Using SIESTA with vdW-DF-cx, we computed the density, volume per atom and basal-plane product of resistivity and mean free path for a set of 10 crystals of two elements, listed in the table that follows.

| crystal | structure | density (g/cm³) | volume per atom (Å³) | basal-plane product of resistivity and mean free path (×10⁻¹⁶ Ω m²) |
|---|---|---|---|---|
| TiAl | P4/mmm | 3.87 | 16.067 | 8.2 |
| BiI2 | I4/mmm | 7.73 | 33.144 | 15.4 |
| TaS2 | R3m | 7.24 | 18.742 | 10.9 |
| CuIr | P4/mmm | 16.24 | 13.079 | 4.0 |
| NbIr | P4/mmm | 15.11 | 15.666 | 5.6 |
| NbS2 | R3m | 4.63 | 18.785 | 10.5 |
| PtTe2 | CdI2 type | 9.90 | 25.186 | 15.9 |
| LaI2 | I4/mmm | 6.31 | 34.435 | 26.0 |
| PdTe2 | CdI2 type | 8.06 | 24.840 | 12.4 |
| SbI2 | I4/mmm | 6.50 | 31.985 | 15.4 |

The basal-plane product of resistivity and mean free path spans from 4.0 ×10⁻¹⁶ Ω m² for CuIr up to 26.0 ×10⁻¹⁶ Ω m² for LaI2. As a rule, though not without exceptions, a crystal with a larger volume per atom in this table also has a larger basal-plane product of resistivity and mean free path. An exception to this trend shows up with BiI2 and PtTe2. Although BiI2 has the larger volume per atom of the two (33.144 Å³ against 25.186 Å³), its basal-plane product of resistivity and mean free path is smaller, at 15.4 ×10⁻¹⁶ Ω m² against 15.9 ×10⁻¹⁶ Ω m². The 3 crystals that contain iodine have a mean basal-plane product of resistivity and mean free path of 18.9 ×10⁻¹⁶ Ω m², compared with 9.6 ×10⁻¹⁶ Ω m² for the rest.